**Crystals that contain molybdenum: formation energy and effective hole mass**

For 12 crystals that contain molybdenum, formation energy and effective hole mass were computed with VASP at the rev-vdW-DF2 level and are collected below.

| crystal | formation energy (eV/atom) | hole mass (mₑ) |
|---|---|---|
| WMoSeS3 (P3m1) | -0.892 | 0.795 |
| W2Mo2TeSe7 (P3m1) | -0.541 | 1.460 |
| Mo2TeSeS2 (P3m1) | -0.707 | 1.073 |
| WMoTe3S (Pm) | -0.337 | 2.833 |
| WMo3Te6Se2 (P-6m2) | -0.292 | 1.470 |
| WMoS4 (Pmmn) | -1.006 | 0.742 |
| W3MoTe4S4 (Pm) | -0.501 | 1.212 |
| WMo3Te4Se3S (Pm) | -0.454 | 1.534 |
| W3MoTeSe3S4 (Pm) | -0.704 | 0.942 |
| Mo4Se5S3 (Cm) | -0.814 | 0.921 |
| WMoSe4 (Pmma) | -0.618 | 0.976 |
| Mo2Te3Se (Pmn2_1) | -0.350 | 1.471 |

- We find the lowest formation energy for WMoS4, -1.006 eV/atom, and the highest for WMo3Te6Se2, -0.292 eV/atom.
- In general, effective hole mass and formation energy rise together in this set.
- For WMo3Te4Se3S and WMo3Te6Se2, the trend is reversed: 1.534 mₑ against 1.470 mₑ in effective hole mass, but -0.454 eV/atom against -0.292 eV/atom in formation energy, so the formation energy of WMo3Te4Se3S is lower.
- A mean formation energy of -0.486 eV/atom is found for the 8 crystals that contain tellurium. The remaining crystals average -0.833 eV/atom.